# Calculated formation energy, elastic constant C44 and Debye temperature for crystals that contain lithium

The formation energy, elastic constant C44 and Debye temperature of 7 crystals that contain lithium are tabulated below. I obtained them from calculations with PBEsol, carried out in the unnamed plane-wave code.

| crystal | formation energy (eV/atom) | C44 (GPa) | elastic Debye temperature (K) |
|---|---|---|---|
| CaLi2 (P6_3/mmc) | −0.02 | 7 | 305.1 |
| LiAsSe2 (R-3m) | −0.55 | 28 | 308.9 |
| LiAu8 (I4/mmm) | −0.16 | 38 | 165.3 |
| LiAl3 (Cu3Au type) | −0.09 | 42 | 570.3 |
| LiGaO2 (P4_12_12) | −2.06 | 46 | 466.6 |
| LiScGe (P6_3mc) | −0.68 | 71 | 495.8 |
| LiIr2Si (Heusler) | −0.70 | 127 | 447.4 |

No crystal in the table exceeds CaLi2 in formation energy (−0.02 eV/atom), and none falls below LiGaO2 (−2.06 eV/atom). Crystals with a higher elastic constant C44 tend to have a lower formation energy, though not in every case. I find that LiAl3 and LiAsSe2 break the tendency. LiAl3 has the higher elastic constant C44 (42 GPa to 28 GPa), while its formation energy, −0.09 eV/atom, is higher than that of LiAsSe2, −0.55 eV/atom.